Results for crystals of four elements: density of states near the Fermi level, band gap and volume per atom

This table holds density of states near the Fermi level, band gap and volume per atom for 9 crystals of four elements. The values come from LDA calculations run in CP2K.

\begin{tabular}{lrrrr}
\hline
crystal & structure & DOS within 0.2 eV of the Fermi level (states/eV per atom) & band gap (eV) & volume per atom (Å³) \\
\hline
CaZnGeBi2 & P-6m2 & 0.41 & 0.00 & 28.9 \\
La3Ni2B2N3 & I4/mmm & 0.35 & 0.00 & 13.5 \\
VMoTe2Se2 & P3m1 & 0.34 & 0.00 & 21.7 \\
Ti4AlSnC2 & P-6m2 & 0.34 & 0.00 & 13.7 \\
Ti4AlGaC2 & P-6m2 & 0.32 & 0.00 & 13.1 \\
Al3Ga2As2N3 & Cm & 0.17 & 0.00 & 14.2 \\
AlGePbH & P3m1 & 0.13 & 0.00 & 17.7 \\
Ga3InBSb5 & R3m & 0.06 & 0.00 & 26.8 \\
Si2Ge4SnPb & Fmm2 & 0.02 & 0.00 & 24.2 \\
\hline
\end{tabular}

The volume per atom ranges from 13.1 Å³ for Ti4AlGaC2 up to 28.9 Å³ for CaZnGeBi2. For these crystals, the density of states near the Fermi level and the volume per atom show no evident connection.

LDA band gaps are usually smaller than those found by measurement. Keep in mind that these calculations say nothing about whether every crystal here can actually be made. Some exist only on paper.